# Calculated volume per atom, band gap and effective electron mass for crystals that contain lithium

For 10 crystals that contain lithium, the volume per atom, band gap and effective electron mass given below were calculated with PBEsol using ABINIT. The mean atomic mass needs no calculation beyond the formula itself.

```
crystal        structure  mean atomic mass (u)  volume per atom (Å³)  band gap (eV)  electron mass (mₑ)
Li3Sb              Fm-3m                 35.65                  17.1           0.72                0.37
Li2HIO              Pnma                 31.56                  18.7           4.32                0.40
Na5Li3O4           P-43m                 16.65                  12.0           2.71                0.41
LiLuF4            I4_1/a                 42.98                  11.4           7.30                0.56
LiScO2          P4_12_12                 20.97                  12.7           4.31                0.61
Li2ZrTeO6             R3                 32.87                  10.8           2.84                0.80
Li2HfTeO6             R3                 41.60                  10.6           2.99                0.82
NaLiTa2O6             R3                 48.78                  11.2           3.43                0.87
Li2TiTeO6             R3                 28.53                   9.9           2.31                0.95
Li4Ti2SiGeO10      P-4m2                 21.34                  10.4           3.52                2.13
```

A larger effective electron mass tends to go with a smaller volume per atom in this table. Li2HIO and Li3Sb go against this tendency: Li2HIO has the larger effective electron mass (0.40 mₑ against 0.37 mₑ), yet its volume per atom, 18.7 Å³, is larger than that of Li3Sb, 17.1 Å³. Among these crystals, Li3Sb has the smallest effective electron mass, 0.37 mₑ, while that of Li4Ti2SiGeO10 is largest, 2.13 mₑ. Along Li2TiTeO6 0.95 mₑ, Li2ZrTeO6 0.80 mₑ, Li2HfTeO6 0.82 mₑ, where one element is replaced by the next in its group, the effective electron mass follows no steady direction.